# Calculated values of effective hole mass, effective electron mass and band gap across crystals of three elements

Using PBEsol as implemented in Quantum ESPRESSO 7.5, we computed the effective hole mass, effective electron mass and band gap of 6 crystals of three elements. The table below summarizes these values.

```
crystal         hole mass (mₑ)  electron mass (mₑ)  band gap (eV)
Sc3PO7 (R3m)             2.909                 5.8            4.7
Ag2SiO3 (Cmcm)           1.130                 0.7            1.0
Zn3BeO4 (P3m1)           0.716                 0.2            1.3
KLi3I4 (Pm-3m)           0.713                 0.3            3.6
ScCuS2 (P3m1)            0.403                 0.7            0.8
Zn3HgSe4 (Pm)            0.132                 0.1            0.4
```

The band gap and the effective hole mass largely move together, so a larger band gap mostly comes with a larger effective hole mass. The trend does not hold for KLi3I4 and Ag2SiO3. Although the band gap of KLi3I4, 3.6 eV, is larger than that of Ag2SiO3, 1.0 eV, its effective hole mass is smaller, at 0.713 mₑ against 1.130 mₑ. The band gap ranges from 0.4 eV for Zn3HgSe4 up to 4.7 eV for Sc3PO7.